Each row gives the calculated ionisation energy, mean nearest-neighbour distance and layer spacing for one of 13 sheets that contain oxygen. The calculations used rev-vdW-DF2, run in VASP.

```
crystal      form  ionisation energy (eV)  mean nearest-neighbour distance (Å)  layer spacing (Å)
PtO2     3 layers                   7.195                                 2.05               4.12
Bi2S2O   2 layers                   5.287                                 2.51              13.99
WO2      3 layers                   6.424                                 2.05               5.05
Sb2S2O   2 layers                   5.414                                 2.31               5.33
ZnPtO2   3 layers                   5.918                                 2.06               6.22
V2PbO6   2 layers                   7.729                                 1.80               8.94
B2O3     2 layers                   7.323                                 1.37               3.08
PbSeO3   2 layers                   6.095                                 1.86               4.23
MoSnO5   2 layers                   8.465                                 1.88               7.09
NiPtO4   2 layers                   7.542                                 1.92               4.27
MgSn2O3  2 layers                   4.372                                 2.11               4.94
WO2F2    2 layers                   8.997                                 1.82               4.40
V2NiO6   2 layers                   6.491                                 1.73               7.19
```

Crystals with a larger mean nearest-neighbour distance tend to have a lower ionisation energy. Compare MoSnO5 and V2NiO6. The mean nearest-neighbour distance is larger for MoSnO5 (1.88 Å) than for V2NiO6 (1.73 Å), while the ionisation energy is higher for MoSnO5 (8.465 eV) than for V2NiO6 (6.491 eV). At the two ends of the range in ionisation energy stand WO2F2, with 8.997 eV, and MgSn2O3, with 4.372 eV. PbSeO3 and MoSnO5 have nearly the same mean nearest-neighbour distance, 1.86 Å and 1.88 Å, but clearly different ionisation energies, 6.095 eV and 8.465 eV.